The table below has 8 crystals of three elements in it. The columns are volume per atom and Poisson's ratio. None of it is measured. It all comes from r2SCAN runs in GPAW.

\begin{tabular}{lrr}
\hline
crystal & volume per atom (Å³) & Poisson's ratio \\
\hline
LiInSn (half-Heusler) & 25.29 & 0.223 \\
Ga2SbP (P-4m2) & 24.39 & 0.239 \\
LaAlGe (I4\_1md) & 23.62 & 0.228 \\
BaCu2Se2 (I4/mmm) & 21.64 & 0.346 \\
LiZnSb (half-Heusler) & 21.24 & 0.228 \\
Al4AsP3 (Pm) & 21.16 & 0.265 \\
HfNiGe (half-Heusler) & 16.43 & 0.255 \\
NbAl6Mo (Cmmm) & 15.33 & 0.215 \\
\hline
\end{tabular}

The Poisson's ratio runs from 0.215 for NbAl6Mo up to 0.346 for BaCu2Se2. In this set of crystals, the volume per atom and the Poisson's ratio don't show a clear connection.